## Table of elastic constant C44 and mean nearest-neighbour distance for crystals that contain sulfur

We computed the elastic constant C44 and mean nearest-neighbour distance of 14 crystals that contain sulfur with PBEsol in VASP. The values are listed below.

| crystal | C44 (GPa) | mean nearest-neighbour distance (Å) |
|---|---|---|
| Zn2CdS3 (P6_3mc) | 21.7 | 2.3509 |
| TaS4 (P4/mcc) | 43.2 | 2.2540 |
| Mg4TeSeS2 (P3m1) | 13.2 | 2.5058 |
| Zn4SeS3 (P3m1) | 27.5 | 2.3339 |
| Zn5SeS4 (R3m) | 28.0 | 2.3307 |
| Li2ZnSiS4 (I-4) | 32.8 | 2.2297 |
| NiSbS (P2_13) | 51.9 | 2.3984 |
| CdS (NiAs type) | 7.8 | 2.7185 |
| GdS (rock salt) | 30.6 | 2.7616 |
| Ge3Se2S (P-3m1) | 72.2 | 2.7310 |
| Cs2ZnS2O6 (R-3m) | 18.8 | 1.8745 |
| RhS2 (Pa-3) | 44.7 | 2.2971 |
| Al2CuAgS4 (I-42m) | 34.9 | 2.3016 |
| Zn3HgS4 (P3m1) | 23.5 | 2.3436 |

Knowing the elastic constant C44 of a crystal in this set tells one little about its mean nearest-neighbour distance. At the two ends of the range in elastic constant C44 are Ge3Se2S, with 72.2 GPa, and CdS, with 7.8 GPa.